**Worked example: band gaps of crystals of space group P2_1**

The table below lists the calculated band gaps of 7 crystals of space group P2_1, obtained with RPBE in GPAW 26.7.0. The crystal structures used here had previously been relaxed with PBE. Only the mean atomic mass was obtained without calculation, simply from the formula.

```json
[
  {"crystal": "Fe2BSb", "mean atomic mass (u)": 61.1, "band gap (eV)": 0.00},
  {"crystal": "CoIrSi2", "mean atomic mass (u)": 76.8, "band gap (eV)": 0.00},
  {"crystal": "LuNbO4", "mean atomic mass (u)": 55.3, "band gap (eV)": 2.80},
  {"crystal": "FePdSi2", "mean atomic mass (u)": 54.6, "band gap (eV)": 0.00},
  {"crystal": "YNbO4", "mean atomic mass (u)": 41.0, "band gap (eV)": 2.89},
  {"crystal": "SiGeN2O", "mean atomic mass (u)": 28.9, "band gap (eV)": 3.74},
  {"crystal": "SiGeO4", "mean atomic mass (u)": 27.5, "band gap (eV)": 4.50}
]
```

If the rows are compared pairwise, the one with the higher mean atomic mass usually has the smaller band gap. Compare LuNbO4 with FePdSi2. With 55.3 u against 54.6 u, LuNbO4 has the higher mean atomic mass, and still its band gap is larger: 2.80 eV against 0.00 eV. Similar mean atomic mass does not guarantee similar band gap, as LuNbO4 (55.3 u, 2.80 eV) and FePdSi2 (54.6 u, 0.00 eV) show.